# The density, mean nearest-neighbour distance and band gap of crystals that contain caesium

For 8 crystals that contain caesium, the table gives the density, mean nearest-neighbour distance and band gap as calculated with LDA. The calculations were run in SIESTA 5.4.2. The mean atomic mass in the table is not a result of the calculations. It follows directly from the chemical formula.

```
crystal	structure	density (g/cm³)	mean nearest-neighbour distance (Å)	mean atomic mass (u)	band gap (eV)
CsRbW4O12	F-43m	7.12	2.06	64	0.00
Cs2MgH2F2	I4/mmm	4.44	2.26	47	3.58
CsK3Ag4F12	P422	4.88	2.30	45	0.00
CsCdF3	cubic perovskite	5.94	2.38	60	3.24
CsBrF	I4/mmm	4.68	2.53	77	2.36
CsRbInCuCl6	F-43m	4.19	2.64	61	0.00
Cs3AuGe4	Pmmn	5.53	2.91	111	0.88
CsCl	CsCl type	4.45	3.44	84	5.26
```

Across most of the table, the crystals with a higher mean atomic mass are also the ones with a larger mean nearest-neighbour distance. CsK3Ag4F12 and CsRbW4O12 are one counterexample. The mean atomic mass of CsRbW4O12 (64 u) is higher than that of CsK3Ag4F12 (45 u), but the mean nearest-neighbour distance of CsRbW4O12 (2.06 Å) is smaller than that of CsK3Ag4F12 (2.30 Å).